Below are 11 sheets that contain oxygen with their layer spacing and minimum direct gap. All values are calculated, with r2SCAN+rVV10 in the unnamed plane-wave code.

```
crystal        form  layer spacing (Å)  minimum direct gap (eV)
Tl2O       2 layers               6.43                     1.05
LaBiI2O2   3 layers               9.20                     1.27
W4S3O5     2 layers               5.99                     1.44
V2MoO8     2 layers               4.31                     1.50
ZnGeSn2O4  2 layers               4.78                     1.65
NiO2       2 layers               4.37                     1.77
SnO        5 layers               4.78                     1.90
V2O5       2 layers               4.35                     2.44
HgSO4      2 layers               4.76                     2.69
MoO3       3 layers               6.91                     3.15
ZnWO4      3 layers               6.21                     3.97
```

The minimum direct gap of ZnWO4, 3.97 eV, is the largest in the table, and that of Tl2O, 1.05 eV, is the smallest. Knowing the minimum direct gap of a crystal in this table tells little about its layer spacing.